Elk calculations at the AM05 level gave the minimum direct gaps of the 7 crystals that contain rubidium listed here. The structures were relaxed beforehand with PBE. Mean atomic masses are taken from the formula and were not calculated.

| crystal | structure | mean atomic mass (u) | minimum direct gap (eV) |
|---|---|---|---|
| RbI | rock salt | 106.18 | 3.8 |
| RbF | CsCl type | 52.23 | 5.9 |
| RbCl | CsCl type | 60.46 | 4.9 |
| RbF | rock salt | 52.23 | 5.6 |
| RbBr | rock salt | 82.69 | 4.3 |
| RbCl | rock salt | 60.46 | 4.9 |
| Rb4Br3Cl | Pm-3m | 77.13 | 4.4 |

Where the mean atomic mass is higher, the minimum direct gap is mostly smaller. The minimum direct gap is largest for RbF (CsCl type) (5.9 eV) and smallest for RbI (3.8 eV). Series with one element replaced down its group: RbF (rock salt) 5.6 eV, RbCl (rock salt) 4.9 eV, RbBr 4.3 eV, RbI 3.8 eV. Each step lowers the minimum direct gap.